Calculated values of defect formation energy and gap between filled and empty levels for point defects in crystals that contain selenium

The following table holds the defect formation energy and gap between filled and empty levels of 9 point defects in crystals that contain selenium. Each value was obtained from a PBEsol calculation in Quantum ESPRESSO 7.5.

| crystal | crystal structure | defect | defect formation energy (eV) | gap between filled and empty levels (eV) |
|---|---|---|---|---|
| NaLiAl2Se4 | C222_1 | Al vacancy (site 1 of 2), cell of 31 atoms | 4.4 | 0.00 |
| Mg4TeSe3 | Cm | Mg vacancy (site 2 of 4), cell of 31 atoms | 3.8 | 0.69 |
| Cd6Te3Se2S | P3m1 | Cd vacancy (site 2 of 6), cell of 35 atoms | 2.7 | 0.00 |
| Mg6SeS5 | P3m1 | Mg interstitial, cell of 37 atoms | 2.6 | 0.73 |
| Sb2TeSeS | – | S vacancy, sheet, cell of 34 atoms | 1.4 | 0.27 |
| BiSbTe2Se | Cm | Te vacancy (site 3 of 4), cell of 29 atoms | 1.4 | 0.22 |
| BiSbTeSe2 | – | Se vacancy (next to 1 Bi and 2 Sb), sheet, cell of 19 atoms | 1.4 | 0.35 |
| TeSe5 | C2 | Se vacancy (site 2 of 3), cell of 35 atoms | 1.1 | 0.00 |
| Ag2WGeSe6 | R3 | Ag vacancy (site 2 of 2), cell of 29 atoms | 0.7 | 0.00 |

In these data, the defect formation energy and the gap between filled and empty levels appear unrelated.

All defects considered here carry no charge. Their energies are given for exchange of atoms with the pure elements.